## Calculated values of density of states near the Fermi level, mean nearest-neighbour distance and band gap for crystals that contain strontium

Using SIESTA, WC calculations were carried out for 14 crystals that contain strontium. The table holds their calculated density of states near the Fermi level, mean nearest-neighbour distance and band gap.

| crystal | structure | DOS within 0.2 eV of the Fermi level (states/eV per atom) | mean nearest-neighbour distance (Å) | band gap (eV) |
|---|---|---|---|---|
| SrFeO2 | P4/mmm | 0.5 | 2.10 | 0.00 |
| KSrTi2O6 | P4/mmm | 0.4 | 2.11 | 0.00 |
| Sr2HfRuO6 | I4/m | 0.3 | 2.11 | 0.00 |
| SrRuO3 | cubic perovskite | 0.6 | 2.12 | 0.00 |
| Sr2HfNbO6 | I4/m | 0.2 | 2.15 | 0.00 |
| SrHfNbPbO6 | F-43m | 0.3 | 2.19 | 0.00 |
| Sr2NbPbO6 | P4/mmm | 0.1 | 2.21 | 0.00 |
| Sr2NbBiO6 | P4/mmm | 0.1 | 2.23 | 0.00 |
| BaSrSi4 | P2/m | 0.3 | 2.67 | 0.00 |
| SrZn5 | P6/mmm | 0.4 | 2.68 | 0.00 |
| SrGa4 | I4/mmm | 0.2 | 2.72 | 0.00 |
| SrPd5 | P6/mmm | 0.9 | 2.75 | 0.00 |
| SrCd4 | I4/mmm | 0.5 | 2.95 | 0.00 |
| SrPb | Cmcm | 0.4 | 3.27 | 0.00 |

Sorting by the mean nearest-neighbour distance did not bring the density of states near the Fermi level into any clear order here.